### Data: mean nearest-neighbour distance and net spin moment per atom of crystals of space group R3m

Below are mean nearest-neighbour distance and net spin moment per atom for 6 crystals of space group R3m. The values were computed with AM05, using SIESTA.

```
crystal	mean nearest-neighbour distance (Å)	net moment per atom (μB)
FePO3	1.7261	0.000
VPO3	1.7476	0.000
NaTiBrN	2.3650	0.242
MnZnSeS	2.5577	1.244
CaMnSeS	2.6829	1.249
MnCdSeS	2.6351	1.250
```

In most cases, the larger the mean nearest-neighbour distance, the larger the net spin moment per atom. Against the tendency: mean nearest-neighbour distance 2.6829 Å for CaMnSeS and 2.6351 Å for MnCdSeS, net spin moment per atom 1.249 μB and 1.250 μB. The net spin moment per atom of CaMnSeS is thus smaller despite its larger mean nearest-neighbour distance. Mean net spin moment per atom: 1.248 μB for the 3 crystals that contain sulfur, 0.081 μB for the rest.